Each of the 9 films with (111) faces in this table has its minimum direct gap, electron affinity and ionisation energy from an HSE06@PBE calculation run in GPAW 26.7.0. These calculations start from structures that had already been relaxed with PBEsol.

| crystal | crystal structure | film | minimum direct gap (eV) | electron affinity (eV) | ionisation energy (eV) |
|---|---|---|---|---|---|
| Si(111) | diamond | 15.7 Å, H-capped | 2.39 | 3.6 | 5.06 |
| Cs2HfCl6(111) | Fm-3m | 11.9 Å | 5.86 | 2.0 | 7.81 |
| Na2Te(111) | antifluorite | 8.4 Å | 2.92 | 1.7 | 4.65 |
| CaCl2(111) | fluorite | 7.6 Å | 6.97 | 1.7 | 8.31 |
| SnF2(111) | fluorite | 6.7 Å | 5.15 | 1.5 | 6.26 |
| CaClF(111) | – | 8 Å, F at the surface | 6.67 | 1.3 | 7.71 |
| SrF2(111) | fluorite | 16.6 Å | 8.55 | 1.0 | 9.53 |
| Li2O(111) | – | 13 Å, Li at the surface | 4.32 | 0.9 | 5.21 |
| C(111) | diamond | 6.2 Å, H-capped | 3.67 | 0.8 | 4.43 |

Crystals with a higher ionisation energy tend to have a larger minimum direct gap as well. Si(111) and C(111) do not fit the pattern. The ionisation energy of Si(111), 5.06 eV, is higher than that of C(111), 4.43 eV, but its minimum direct gap is smaller: 2.39 eV versus 3.67 eV.